The following table gives maximum atomic spin moments for 7 crystals that contain gadolinium. The values were obtained with HSEsol, as implemented in VASP. The structures used here had been relaxed with PBE in a previous step. Unlike the other columns, the mean atomic mass requires no calculation beyond the formula.

| crystal | structure | max. spin moment of an atom (μB) | mean atomic mass (u) |
|---|---|---|---|
| GdYAl2O6 | R32 | 6.856 | 39.61 |
| GdAlO3 | R-3c | 6.858 | 46.45 |
| GdScO3 | Pnma | 6.857 | 50.04 |
| NaGdO2 | I4_1/amd | 6.853 | 53.06 |
| Na3GdBr6 | R3 | 6.870 | 70.56 |
| LaGdPt2Bi2 | P-4m2 | 6.930 | 184.05 |
| GdPtBi | half-Heusler | 6.917 | 187.10 |

Of the crystals listed, LaGdPt2Bi2 has the largest maximum atomic spin moment (6.930 μB) and NaGdO2 the smallest (6.853 μB). As a tendency, the maximum atomic spin moment is larger for the crystals with a higher mean atomic mass. NaGdO2 and GdAlO3 run against this tendency. The mean atomic mass is 53.06 u for NaGdO2 and 46.45 u for GdAlO3, but the maximum atomic spin moment of NaGdO2, 6.853 μB, is smaller than that of GdAlO3, 6.858 μB. A mean maximum atomic spin moment of 6.856 μB is found for the 4 crystals that contain oxygen, against 6.906 μB for the remaining ones.